### Results for point defects in crystals that contain oxygen: gap between filled and empty levels and maximum atomic spin moment

Scope: 12 point defects in crystals that contain oxygen. Quantities: gap between filled and empty levels and maximum atomic spin moment. All were calculated with vdW-DF2 in SIESTA 5.4.2. Geometry relaxation was done with a different method, PBE, before these calculations.

```
crystal,crystal structure,defect,gap between filled and empty levels (eV),max. spin moment of an atom (μB)
BiFeO3,R3c,"La-doped, cell of 30 atoms",1.133,3.893
Y2SiGeO7,Cm,"N-doped, cell of 33 atoms",1.123,0.750
Si3GeO8,Cmmm,12.5% N,0.923,0.814
HfTiO4,Cm,4.17% N,0.722,0.715
TiSiO4,P2,"Sb-doped, cell of 36 atoms",0.437,0.333
Li2NbSbO6,R-3,"Sb vacancy, cell of 39 atoms",0.375,0.972
LaYNb2O8,C2,"H-doped, cell of 24 atoms",0.352,0.636
AlInCdO4,Imma,"Cu-doped, cell of 28 atoms",0.166,0.554
Al2GaInO6,Cm,"Al vacancy (6-fold site), cell of 29 atoms",0.145,0.689
BaZrO3,cubic perovskite,"Fe-doped, cell of 40 atoms",0.000,3.341
NaMnO2,P2/c,"Mn vacancy, cell of 31 atoms",0.000,3.432
MgNiO2,C2/m,"Ni vacancy (site 2 of 2), cell of 23 atoms",0.000,1.539
```

La-doped BiFeO3 (1.133 eV) and N-doped Y2SiGeO7 (1.123 eV) are close in gap between filled and empty levels. Their maximum atomic spin moment values, 3.893 μB and 0.750 μB, are well apart. No clear link between the gap between filled and empty levels and the maximum atomic spin moment appears in these results.